This record gives calculated distance to the site's neighbours and substitution energy for 17 germanium-doped crystals that contain silicon. The calculations were run in MACE with MACE-MPA-0.

<table>
<tr><th>crystal</th><th>crystal structure</th><th>defect</th><th>mean distance to neighbours (Å)</th><th>substitution energy (eV)</th></tr>
<tr><td>HfSiSn2O8</td><td>C2/m</td><td>Ge-doped, cell of 36 atoms</td><td>1.951</td><td>0.157</td></tr>
<tr><td>SiSnC2</td><td>P3m1</td><td>Ge-doped, cell of 36 atoms</td><td>2.053</td><td>0.956</td></tr>
<tr><td>ZnSiN2</td><td>P3m1</td><td>Ge-doped, cell of 36 atoms</td><td>2.268</td><td>3.697</td></tr>
<tr><td>V6Ni16Si7</td><td>Fm-3m</td><td>Ge-doped, cell of 29 atoms</td><td>2.277</td><td>1.242</td></tr>
<tr><td>ZnSiAsP</td><td>Cc</td><td>Ge-doped, cell of 32 atoms</td><td>2.403</td><td>0.276</td></tr>
<tr><td>ZnGa2SiAs4</td><td>I-42m</td><td>Ge-doped, cell of 40 atoms</td><td>2.496</td><td>0.790</td></tr>
<tr><td>LaAlSi</td><td>I4_1md</td><td>Ge-doped, cell of 30 atoms</td><td>2.509</td><td>-0.114</td></tr>
<tr><td>TiNiSi</td><td>Pnma</td><td>Ge-doped, cell of 24 atoms</td><td>2.534</td><td>0.495</td></tr>
<tr><td>MgSiAs2</td><td>I-42d</td><td>Ge-doped, cell of 32 atoms</td><td>2.537</td><td>1.006</td></tr>
<tr><td>La2AuPt3Si4</td><td>C2</td><td>Ge-doped, cell of 30 atoms</td><td>2.547</td><td>0.304</td></tr>
<tr><td>TiMoSi</td><td>Ima2</td><td>Ge-doped, cell of 24 atoms</td><td>2.585</td><td>0.730</td></tr>
<tr><td>Pt2MoSi3</td><td>Pmc2_1</td><td>Ge-doped, cell of 24 atoms</td><td>2.625</td><td>0.592</td></tr>
<tr><td>WSi2</td><td>I4/mmm</td><td>Ge-doped, cell of 27 atoms</td><td>2.646</td><td>0.733</td></tr>
<tr><td>ZrHfSi2</td><td>P2_1/m</td><td>Ge-doped, cell of 32 atoms</td><td>2.734</td><td>0.373</td></tr>
<tr><td>RuSi</td><td>P2_13</td><td>Ge-doped, cell of 32 atoms</td><td>2.746</td><td>0.762</td></tr>
<tr><td>PdRuSi4</td><td>R-3m</td><td>Ge-doped, cell of 24 atoms</td><td>2.753</td><td>0.280</td></tr>
<tr><td>TaNbWSi6</td><td>P2</td><td>Ge-doped, cell of 36 atoms</td><td>2.838</td><td>0.581</td></tr>
</table>

The data showed no consistent trend between the distance to the site's neighbours and the substitution energy. The 3 crystals that contain zinc had a mean substitution energy of 1.588 eV, the others one of 0.578 eV.

Defect energies were computed for neutral defects, with atoms exchanged against the pure elements.